Calculated formation energy and Young's modulus for a set of crystals that contain silicon

The formation energy and Young's modulus of 11 crystals that contain silicon were determined by PET-OMat-S calculations in UPET and are presented below.

\begin{tabular}{lrrr}
\hline
crystal & structure & formation energy (eV/atom) & Young's modulus (GPa) \\
\hline
SiGe3Sn6 & Pm & 0.06 & 65.04 \\
SiGe & P2\_1 & 0.02 & 112.54 \\
Ni3PtSi8 & Cmmm & -0.35 & 71.20 \\
Ni2SiGe & Cm & -0.37 & 147.80 \\
PdRuSi2 & P4/mmm & -0.37 & 109.90 \\
CoNiRuSi6 & Imm2 & -0.38 & 118.25 \\
NiRuSi4 & C2/m & -0.38 & 149.00 \\
ZrHfW2Si4 & Pm & -0.39 & 229.81 \\
CoNi3Si8 & Pm-3m & -0.40 & 124.88 \\
NiPdSi2 & Pmmn & -0.43 & 140.93 \\
HfSi3Ge2N8 & Cm & -0.62 & 383.46 \\
\hline
\end{tabular}

The formation energy generally runs counter to the Young's modulus, being lower in crystals whose Young's modulus is higher. A counterexample is given by NiRuSi4 and CoNi3Si8. With a Young's modulus of 149.00 GPa, NiRuSi4 exceeds CoNi3Si8 (124.88 GPa) in this respect, but its formation energy, -0.38 eV/atom, is higher than the -0.40 eV/atom found for CoNi3Si8. The highest formation energy in the table, 0.06 eV/atom, belongs to SiGe3Sn6, and the lowest, -0.62 eV/atom, to HfSi3Ge2N8.